Table of elastic constant C33, mean nearest-neighbour distance and shear modulus for crystals of space group P-62m

We consider 9 crystals of space group P-62m. Their elastic constant C33, mean nearest-neighbour distance and shear modulus were calculated with SevenNet at the SevenNet-l3i5 level and are listed below.

```
crystal      C33 (GPa)  mean nearest-neighbour distance (Å)  shear modulus (GPa)
Mg4AsI5           56.3                               2.7301                 6.78
Zr3Cu3AuPb2      127.7                               2.6689                20.99
Mg4AsBr5          74.7                               2.6234                 8.81
ZrHfMn2Si2       142.2                               2.5332                52.47
Mg4AsCl5          85.6                               2.5326                12.23
PdPtSi           199.2                               2.4612                27.94
Ru2P             298.9                               2.2785                28.73
Ti4P2C           250.4                               2.2378                77.83
Ta4Ru2C3N3       496.3                               2.1078                88.03
```

A tendency can be seen in the table: a larger mean nearest-neighbour distance mostly comes with a lower elastic constant C33. Not every pair follows this pattern. For Zr3Cu3AuPb2 the mean nearest-neighbour distance is 2.6689 Å and for Mg4AsBr5 it is 2.6234 Å, so Zr3Cu3AuPb2 has the larger mean nearest-neighbour distance, yet the elastic constant C33 of Zr3Cu3AuPb2, 127.7 GPa, is higher than the 74.7 GPa of Mg4AsBr5. Along Mg4AsCl5 2.5326 Å, Mg4AsBr5 2.6234 Å, Mg4AsI5 2.7301 Å, where one element descends its group, the mean nearest-neighbour distance rises steadily.